Here are 10 crystals of two elements with their density, Poisson's ratio and shear modulus. The values were calculated with PBEsol, using VASP.

```
crystal           density (g/cm³)  Poisson's ratio  shear modulus (GPa)
NbW3 (Fm-3m)               16.660            0.304                  130
NiPt (P4/mmm)              16.428            0.317                  105
NbPt (Pmma)                15.067            0.295                  122
CoAg (WC type)             10.063            0.345                   54
BiO2 (rutile)               8.685            0.340                   48
Al3Ir (Pmm2)                7.900            0.360                   49
Cs2Pt (P6_3/mmc)            7.194            0.330                    7
NbN (wurtzite)              6.904            0.404                   50
TiAl3 (I4/mmm)              3.434            0.176                   92
K3Na (Fm-3m)                0.964            0.345                    2
```

The shear modulus is highest for NbW3 (130 GPa) and lowest for K3Na (2 GPa). On the whole, the density goes up with the shear modulus: where the shear modulus is higher, the density is mostly higher too.

Compare TiAl3 with BiO2: the shear modulus is 92 GPa for TiAl3 and 48 GPa for BiO2, so TiAl3 has the higher shear modulus. Even so, its density of 3.434 g/cm³ is lower than the 8.685 g/cm³ of BiO2. Averaged over the 3 crystals that contain niobium, the shear modulus is 101 GPa. For the remaining crystals the mean is 51 GPa.